This table covers 6 films with (100) faces. The mean nearest-neighbour distance and surface energy shown for each were calculated with SevenNet-0, with SevenNet 0.13.0 as the code.

```
crystal         crystal structure   film  mean nearest-neighbour distance (Å)  surface energy (J/m²)
Cr3Fe4(100)                  C2/m  8.3 Å                                 2.29                    2.4
ZrCoBC(100)                P4/nmm  8.4 Å                                 1.84                    2.2
TiCoNiSi2(100)              I-4m2  7.1 Å                                 2.29                    1.8
NiSi(100)                    Pnma  7.8 Å                                 2.31                    1.7
AgAu3Pd2(100)                C2/m  9.3 Å                                 2.86                    1.0
Zn3Hg2Se5(100)               Imm2  8.2 Å                                 2.49                    0.2
```

Crystals with a higher surface energy tend to have a smaller mean nearest-neighbour distance, though not in every case. The trend does not hold for Cr3Fe4(100) and ZrCoBC(100). The surface energy is 2.4 J/m² for Cr3Fe4(100) and 2.2 J/m² for ZrCoBC(100), while the mean nearest-neighbour distance is 2.29 Å for Cr3Fe4(100), which is larger than the 1.84 Å of ZrCoBC(100). For the mean nearest-neighbour distance, the range runs from 1.84 Å for ZrCoBC(100) up to 2.86 Å for AgAu3Pd2(100).